The table lists bulk modulus and formation energy for 6 crystals that contain barium, all calculated with SCAN in VASP.

| crystal | structure | bulk modulus (GPa) | formation energy (eV/atom) |
|---|---|---|---|
| BaTaO3 | cubic perovskite | 195.8 | −3.132 |
| Ba2TiPbO6 | Fm-3m | 156.6 | −2.721 |
| Ba2ZrSnO6 | P4/mmm | 166.6 | −3.107 |
| Ba3SeS2 | P-6m2 | 43.1 | −2.351 |
| Ba2ZrPbO6 | P4/mmm | 146.1 | −2.801 |
| BaTiS3 | R3m | 69.3 | −1.903 |

Where the bulk modulus is higher, the formation energy tends to be lower. Compare Ba2TiPbO6 with Ba2ZrPbO6: Ba2TiPbO6 has the higher bulk modulus (156.6 GPa against 146.1 GPa) but the higher formation energy (−2.721 eV/atom against −2.801 eV/atom).